**Calculated shear modulus, maximum zone-centre phonon frequency without LO shift and density of crystals that contain aluminium**

This table covers 10 crystals that contain aluminium. The columns give shear modulus, maximum zone-centre phonon frequency without LO shift and density, calculated with MACE-MPA-0 in MACE.

| crystal | structure | shear modulus (GPa) | max. phonon at Γ, no LO shift (cm⁻¹) | density (g/cm³) |
|---|---|---|---|---|
| Al2SbP | P3m1 | 31 | 394 | 3.447 |
| Al4GaSb5 | Cm | 25 | 283 | 4.369 |
| Al8CoCu3 | C222 | 41 | 332 | 4.424 |
| AlIn3Cu4O8 | P2/m | 41 | 675 | 5.887 |
| Al2CoNi | Cmcm | 85 | 348 | 6.026 |
| LuScAl2O6 | Fm-3m | 136 | 913 | 6.335 |
| TiAl8Ir3 | Cmmm | 59 | 399 | 6.567 |
| Al2CoRu | Heusler | 124 | 335 | 7.042 |
| AlCoBi2O6 | P4/mmm | 85 | 609 | 8.947 |
| AlAuPt10P2 | Pmmm | 57 | 341 | 17.081 |

The shear modulus is highest for LuScAl2O6 (136 GPa) and lowest for Al4GaSb5 (25 GPa). Crystals with a higher density mostly have a higher shear modulus as well. AlAuPt10P2 does not follow this. Its density is higher than that of LuScAl2O6, 17.081 g/cm³ against 6.335 g/cm³. Yet its shear modulus is lower: 57 GPa against 136 GPa.